**Elemental crystals and their calculated Fermi velocity, product of resistivity and mean free path and Drude plasma energy**

Calculations with SIESTA at the PW91 level supply the Fermi velocity, product of resistivity and mean free path and Drude plasma energy of the 10 elemental crystals assembled in the table.

```
crystal,mean Fermi velocity (×10⁵ m/s),resistivity × mean free path (×10⁻¹⁶ Ω m²),Drude plasma energy (eV)
Al (fcc),15.014,4.985,12.515
Al (I4_1/amd),13.609,4.893,12.260
Si (I4_1/amd),12.660,6.396,10.379
Zn (hcp),14.690,9.618,9.010
Au (fcc),13.670,8.638,8.897
Pt (fcc),4.097,3.600,8.473
Tc (hcp),5.054,4.936,8.013
Na (bcc),11.185,14.068,6.173
Na (hcp),11.050,13.982,6.173
Na (C2/m),10.382,14.036,6.143
```

On the whole, the Fermi velocity and the Drude plasma energy rise together: where the Fermi velocity is higher, the Drude plasma energy is usually higher too. One departure from the trend concerns Na (bcc) and Pt. Although the Fermi velocity of Na (bcc) is higher, at 11.185 ×10⁵ m/s compared with 4.097 ×10⁵ m/s, its Drude plasma energy is lower, 6.173 eV against 8.473 eV. Another case runs against the tendency. Although the Fermi velocity of Zn (14.690 ×10⁵ m/s) is higher than that of Al (I4_1/amd) (13.609 ×10⁵ m/s), its Drude plasma energy, at 9.010 eV, is lower than the 12.260 eV found for Al (I4_1/amd). Al (I4_1/amd) and Au have nearly the same Fermi velocity, 13.609 ×10⁵ m/s and 13.670 ×10⁵ m/s, but clearly different Drude plasma energies, 12.260 eV and 8.897 eV. Pt has the lowest Fermi velocity in the table, 4.097 ×10⁵ m/s, whereas that of Al (fcc), 15.014 ×10⁵ m/s, is the highest.